For 10 crystals of space group Pmmn, the Young's modulus, volume per atom and Debye temperature were calculated with PET-OMAD-S using UPET 0.3.1, and the results are collected below.

```
crystal	Young's modulus (GPa)	volume per atom (Å³)	elastic Debye temperature (K)
WMoSi4	389.5	13.33	621.2
RuC2	366.7	9.62	696.9
YScN2	321.9	12.74	711.0
CuIr	263.2	12.97	350.5
MgCdO2	177.5	11.25	492.5
AlNi	163.8	11.89	470.2
AlCu	136.0	13.21	426.6
Nb2O5	134.6	13.94	461.1
AlAg	118.2	16.09	336.8
Al4CuIr	101.3	16.28	325.9
```

RuC2 sits at the bottom of the volume per atom range with 9.62 Å³, and Al4CuIr at the top with 16.28 Å³. In most cases, the higher the Debye temperature, the smaller the volume per atom.

The trend does not hold for WMoSi4 and CuIr, among others: WMoSi4 has the higher Debye temperature of the two (621.2 K against 350.5 K) but a larger volume per atom (13.33 Å³ against 12.97 Å³). The comparison of YScN2 with MgCdO2 also runs against the tendency. YScN2 has a higher Debye temperature, 711.0 K compared with 492.5 K, while its volume per atom, 12.74 Å³, is larger than that of MgCdO2, 11.25 Å³. Grouping the crystals by whether they contain aluminium gives a mean volume per atom of 14.37 Å³ for the 4 that do and 12.31 Å³ for the others.